**Crystals of two elements: net spin moment per atom and density of states near the Fermi level**

Let's look at 15 crystals of two elements. We use SIESTA 5.4.2 with PW91 to calculate their net spin moment per atom and density of states near the Fermi level, and the table sums them up. We don't relax the structures in these runs. That step uses PBEsol, a different method, and happens first.

```json
[
  {"crystal": "CoAg3", "structure": "Pmm2", "net moment per atom (μB)": 0.437, "DOS within 0.2 eV of the Fermi level (states/eV per atom)": 0.954},
  {"crystal": "NiPd", "structure": "R-3m", "net moment per atom (μB)": 0.535, "DOS within 0.2 eV of the Fermi level (states/eV per atom)": 1.537},
  {"crystal": "MnNi3", "structure": "Cu3Au type", "net moment per atom (μB)": 1.188, "DOS within 0.2 eV of the Fermi level (states/eV per atom)": 0.956},
  {"crystal": "NiPt", "structure": "R-3m", "net moment per atom (μB)": 0.497, "DOS within 0.2 eV of the Fermi level (states/eV per atom)": 1.442},
  {"crystal": "LaNi5", "structure": "P6/mmm", "net moment per atom (μB)": 0.236, "DOS within 0.2 eV of the Fermi level (states/eV per atom)": 0.944},
  {"crystal": "Ni2Cu3", "structure": "C2/m", "net moment per atom (μB)": 0.000, "DOS within 0.2 eV of the Fermi level (states/eV per atom)": 0.784},
  {"crystal": "FeB", "structure": "Pnma", "net moment per atom (μB)": 0.602, "DOS within 0.2 eV of the Fermi level (states/eV per atom)": 0.774},
  {"crystal": "MnFe3", "structure": "P4/mmm", "net moment per atom (μB)": 1.845, "DOS within 0.2 eV of the Fermi level (states/eV per atom)": 0.927},
  {"crystal": "Co6Pd", "structure": "C2/m", "net moment per atom (μB)": 1.488, "DOS within 0.2 eV of the Fermi level (states/eV per atom)": 1.018},
  {"crystal": "AlNi3", "structure": "Cu3Au type", "net moment per atom (μB)": 0.188, "DOS within 0.2 eV of the Fermi level (states/eV per atom)": 0.831},
  {"crystal": "CoRh", "structure": "R-3m", "net moment per atom (μB)": 1.092, "DOS within 0.2 eV of the Fermi level (states/eV per atom)": 1.460},
  {"crystal": "MnRh", "structure": "CsCl type", "net moment per atom (μB)": 2.043, "DOS within 0.2 eV of the Fermi level (states/eV per atom)": 0.756},
  {"crystal": "Co3Pd", "structure": "Pmmm", "net moment per atom (μB)": 1.389, "DOS within 0.2 eV of the Fermi level (states/eV per atom)": 0.989},
  {"crystal": "Co3W", "structure": "P6_3/mmc", "net moment per atom (μB)": 0.217, "DOS within 0.2 eV of the Fermi level (states/eV per atom)": 0.660},
  {"crystal": "FeNi3", "structure": "Pmmn", "net moment per atom (μB)": 1.161, "DOS within 0.2 eV of the Fermi level (states/eV per atom)": 0.837}
]
```

We find no clear link between density of states near the Fermi level and net spin moment per atom across this table. The density of states near the Fermi level runs from 0.660 states/eV per atom for Co3W up to 1.537 states/eV per atom for NiPd. Compare AlNi3 and FeNi3. Their density of states near the Fermi level is nearly equal (0.831 states/eV per atom and 0.837 states/eV per atom), while their net spin moment per atom is clearly apart (0.188 μB and 1.161 μB).